The lattice parameter a and longitudinal speed of sound in this table come from PBEsol calculations in Quantum ESPRESSO 7.5 and cover 9 crystals of space group Pm-3.

| crystal | a (Å) | longitudinal speed of sound (km/s) |
|---|---|---|
| Mo6SiGe | 4.881 | 6.775 |
| CuPtMo6 | 4.906 | 6.025 |
| PtRhMo6 | 4.938 | 5.934 |
| AlPtMo6 | 4.941 | 6.321 |
| PtIrMo6 | 4.945 | 5.720 |
| AgPtMo6 | 4.966 | 5.649 |
| TaW7 | 5.057 | 5.003 |
| Nb6IrSn | 5.178 | 5.524 |
| Nb6SnSb | 5.247 | 5.443 |

The highest longitudinal speed of sound in the table belongs to Mo6SiGe (6.775 km/s), the lowest to TaW7 (5.003 km/s). Crystals with a higher longitudinal speed of sound mostly have a smaller lattice parameter a, though not in every case. One case against the trend: for AlPtMo6 the longitudinal speed of sound is 6.321 km/s and the lattice parameter a is 4.941 Å, for CuPtMo6 the longitudinal speed of sound is 6.025 km/s and the lattice parameter a is 4.906 Å. The higher longitudinal speed of sound here comes with the larger lattice parameter a. For the crystals that contain molybdenum, 6 in all, the longitudinal speed of sound averages 6.071 km/s. For the remaining ones it averages 5.323 km/s.